Distance to the site's neighbours and change in volume per atom of point defects in crystals that contain indium

All values in the table are calculated results: the distance to the site's neighbours and change in volume per atom of 13 point defects in crystals that contain indium, obtained with r2SCAN+D3(BJ) in the unnamed plane-wave code.

| crystal | crystal structure | defect | mean distance to neighbours (Å) | change in volume (%) |
|---|---|---|---|---|
| Ti2In5 | P4/mbm | 12.5% Zr | 3.04 | 1.4 |
| InHg | R-3m | Zn-doped, +2.4% biaxial strain in the (0001) plane, cell of 32 atoms | 2.88 | -0.6 |
| InSe | P6_3/mmc | Hg-doped, cell of 32 atoms | 2.70 | -0.9 |
| In3Te4 | R-3m | Se-doped, cell of 28 atoms | 2.70 | -1.1 |
| GaIn4SbP4 | R3m | Se-doped, cell of 30 atoms | 2.68 | 1.7 |
| Ga2In2As3P | R3m | Sn-doped, cell of 32 atoms | 2.59 | 1.0 |
| InTe | P6_3/mmc | P-doped, cell of 32 atoms | 2.54 | -2.4 |
| InAs | zinc blende | Pt-doped, cell of 32 atoms | 2.43 | -1.3 |
| Y2Sc2InN5 | C2/m | C-doped, cell of 30 atoms | 2.39 | 0.8 |
| Y3Al2GaIn2N8 | Cm | Ca-doped, cell of 32 atoms | 2.37 | -0.3 |
| YSc2InN4 | I-4m2 | Ge-doped, −0.75% biaxial strain in the (001) plane, cell of 40 atoms | 2.28 | 0.0 |
| In2O3 | R-3c | Si-doped, cell of 30 atoms | 2.14 | 8.2 |
| CuInS2 | I-42d | C-doped, cell of 32 atoms | 2.03 | -2.5 |

For these crystals, the change in volume per atom does not follow the distance to the site's neighbours in any obvious way. Looking at the distance to the site's neighbours, the two ends are Ti2In5 with 12.5% Zr (3.04 Å) and C-doped CuInS2 (2.03 Å).